# Density and mean nearest-neighbour distance computed for crystals that contain boron

Calculated values of density and mean nearest-neighbour distance for 10 crystals that contain boron follow. Method: r2SCAN, program: VASP 6.6.1. Mean atomic mass comes from the formula, not from the calculations.

```
crystal   structure  density (g/cm³)  mean nearest-neighbour distance (Å)  mean atomic mass (u)
Pt3B           Pnma             18.6                                2.147                149.01
La3Ru8B6       Fmmm              9.0                                2.332                 75.89
CoB            Pnma              7.7                                1.951                 34.87
In3BN4           Pm              6.6                                1.864                 51.41
TiNbB4       P6/mmm              5.7                                1.983                 30.67
ScZn3B        Pm-3m              5.7                                2.264                 50.38
InBAsP         Pmm2              5.1                                2.214                 57.88
B2SbP         P-4m2              4.9                                2.074                 43.59
B2O3         Cmc2_1              3.1                                1.426                 13.92
LiSiBS4         I-4              2.3                                2.034                 24.87
```

The density ranges from 2.3 g/cm³ for LiSiBS4 to 18.6 g/cm³ for Pt3B. Where the mean atomic mass is higher, the density is usually higher too.

The trend breaks for InBAsP and CoB. Although the mean atomic mass of InBAsP is higher, at 57.88 u against 34.87 u, its density of 5.1 g/cm³ is lower than the 7.7 g/cm³ of CoB. Although the atoms of InBAsP are heavier on average than those of CoB, InBAsP is less dense. The volume per atom is 19.0 Å³ against 7.6 Å³, and since density is mean atomic mass divided by volume per atom, this explains the difference.